The table below gives the formation energy and onset of strong absorption of 8 crystals of space group R-3, calculated with PBEsol in VASP. Unlike the other columns, the mean atomic mass needs no calculation, since the formula alone fixes it.

\begin{tabular}{lrrr}
\hline
crystal & formation energy (eV/atom) & onset of absorption above 10 per μm (eV) & mean atomic mass (u) \\
\hline
Ba2TaBiO6 & -2.626 & 3.16 & 76.06 \\
VAuO3 & -1.439 & 1.23 & 59.18 \\
La2AlGaO6 & -3.129 & 4.89 & 47.05 \\
Mn3WO6 & -1.684 & 0.96 & 44.46 \\
VAgO3 & -1.704 & 1.66 & 41.36 \\
VCuO3 & -1.814 & 0.86 & 32.50 \\
TiNiO3 & -2.164 & 2.10 & 30.91 \\
LiVO3 & -2.412 & 2.82 & 21.18 \\
\hline
\end{tabular}

In most cases, going to a crystal with a higher formation energy brings a lower onset of strong absorption. A counterexample is VAuO3, which has a higher formation energy than VCuO3 (-1.439 eV/atom against -1.814 eV/atom) and still an onset of strong absorption that is higher (1.23 eV against 0.86 eV). Do not expect every group to give a clean trend: in VCuO3 0.86 eV, VAgO3 1.66 eV, VAuO3 1.23 eV the onset of strong absorption does not rise or fall throughout. The highest onset of strong absorption in the table belongs to La2AlGaO6, at 4.89 eV, and the lowest to VCuO3, at 0.86 eV.